# Minimum direct gaps calculated for crystals that contain aluminium

The following table gives the minimum direct gaps of 10 crystals that contain aluminium, as calculated in VASP with M06-2X. The crystal structures had been relaxed with r2SCAN before these calculations were run. The mean atomic mass is taken from the formula of each crystal and was not calculated.

| crystal | structure | mean atomic mass (u) | minimum direct gap (eV) |
|---|---|---|---|
| Al2CuAuS4 | I-4 | 55.3 | 5.35 |
| Al5GaAs6 | P3m1 | 54.5 | 4.74 |
| AlB2N3 | P3m1 | 15.1 | 8.78 |
| AlGaInP3 | P3m1 | 50.7 | 4.61 |
| AlAgO2 | P6_3/mmc | 41.7 | 7.72 |
| AlGaBP3 | P3m1 | 33.4 | 4.11 |
| AlGaTlP3 | P3m1 | 65.7 | 3.71 |
| Al5GaSb6 | P3m1 | 77.9 | 3.58 |
| Al5GaN6 | P3m1 | 24.1 | 7.81 |
| Al5GaP6 | P3m1 | 32.5 | 5.30 |

The minimum direct gap ranges from 3.58 eV for Al5GaSb6 to 8.78 eV for AlB2N3. In most cases, a larger minimum direct gap goes together with a lower mean atomic mass. Comparing Al2CuAuS4 with AlGaBP3 shows an exception. The minimum direct gap of Al2CuAuS4 is larger (5.35 eV against 4.11 eV), while its mean atomic mass is higher (55.3 u against 33.4 u). For Al5GaN6 7.81 eV, Al5GaP6 5.30 eV, Al5GaAs6 4.74 eV, Al5GaSb6 3.58 eV, where a single element moves down its group, the minimum direct gap goes down at each step.